Elastic constant C13, density and minimum optical phonon frequency for a set of crystals of space group P4/mmm that contain fluorine

I ran PET-MAD-S 1.6 calculations in UPET for 13 crystals of space group P4/mmm that contain fluorine, and the table below gives the elastic constant C13, density and minimum optical phonon frequency that came out of them. The mean atomic mass follows from the formula of each crystal and is not one of the calculated results.

```
crystal    C13 (GPa)  density (g/cm³)  mean atomic mass (u)  min. optical phonon at Γ (cm⁻¹)
Cs2CuBiF6      21.81             5.61                 65.23                              −30
CuSnPF         34.11             5.55                 58.06                               44
TaSF2          23.55             5.39                 62.75                              151
CuGePF         58.55             5.20                 46.54                             −200
CsGeI2F        13.89             4.78                 95.67                             −319
Ca3PbF8        50.16             4.59                 39.95                               64
In2BrF          8.88             4.57                 82.14                             −153
Rb2NaBiF6      12.60             4.55                 51.69                              −26
K2CuBiF6       23.96             4.32                 46.47                              −76
CsAgClF        10.46             4.12                 73.81                             −148
CsRbClF         6.45             3.31                 68.21                              −79
YH2F            6.36             2.32                 27.48                              −29
K2ClF           7.99             2.11                 33.16                              −69
```

The elastic constant C13 follows the density fairly well, in the sense that crystals whose density is higher mostly have a higher elastic constant C13 too. Not every pair fits, though. Cs2CuBiF6 has a density of 5.61 g/cm³ and Ca3PbF8 one of 4.59 g/cm³, so Cs2CuBiF6 is the one with the higher density, and still its elastic constant C13 of 21.81 GPa is lower than the 50.16 GPa of Ca3PbF8. Among the crystals that contain copper, of which there are 4, the mean elastic constant C13 comes to 34.61 GPa. The other crystals have a mean of 15.59 GPa.

The table lists the phonon frequencies, and any that are negative are really imaginary. That is the sign that the structure is not stable in this particular form.